In this experiment the work function, density of states near the Fermi level and surface energy of 10 films with (100) faces were computed with PBE, and CP2K 2026.2 was used for all runs. The table collects the results.

| crystal | crystal structure | film | work function (eV) | DOS within 0.2 eV of the Fermi level (states/eV per atom) | surface energy (J/m²) |
|---|---|---|---|---|---|
| TiVW2N2(100) | Imm2 | 4.2 Å | 3.744 | 0.83 | 1.89 |
| TiMo3N2(100) | Imm2 | 6.4 Å | 3.882 | 0.79 | 2.08 |
| Re2SiGe(100) | P2_1 | 4.9 Å | 4.874 | 0.74 | 1.57 |
| Fe2SiGe(100) | P2_1 | 4.6 Å | 4.404 | 0.63 | 1.33 |
| LaPd2Sb2(100) | P4/nmm | 4.7 Å | 4.201 | 0.59 | 0.60 |
| Pt2SiGe(100) | Pmn2_1 | 3.7 Å | 4.719 | 0.51 | 0.91 |
| NiRu2Si6(100) | Immm | 5.8 Å | 4.829 | 0.47 | 1.29 |
| TiNbO4(100) | I-4m2 | 3.9 Å | 4.068 | 0.44 | 0.52 |
| VO2(100) | rutile | 4.6 Å | 5.678 | 0.41 | 0.60 |
| CoNiSi2(100) | P2_1 | 13.2 Å | 4.924 | 0.37 | 1.81 |

Crystals with a larger work function tend to have a lower density of states near the Fermi level. The work function of Re2SiGe(100) is larger than that of TiNbO4(100), 4.874 eV compared with 4.068 eV, and still its density of states near the Fermi level is higher: 0.74 states/eV per atom for Re2SiGe(100), 0.44 states/eV per atom for TiNbO4(100).

In the density of states near the Fermi level column, the top value is found for TiVW2N2(100) and the bottom value for CoNiSi2(100), 0.83 states/eV per atom and 0.37 states/eV per atom respectively. The 3 crystals that contain titanium have a mean density of states near the Fermi level of 0.69 states/eV per atom, the others one of 0.53 states/eV per atom. Close agreement in work function between Re2SiGe(100) and CoNiSi2(100), at 4.874 eV and 4.924 eV, is not matched in density of states near the Fermi level, which comes to 0.74 states/eV per atom and 0.37 states/eV per atom respectively.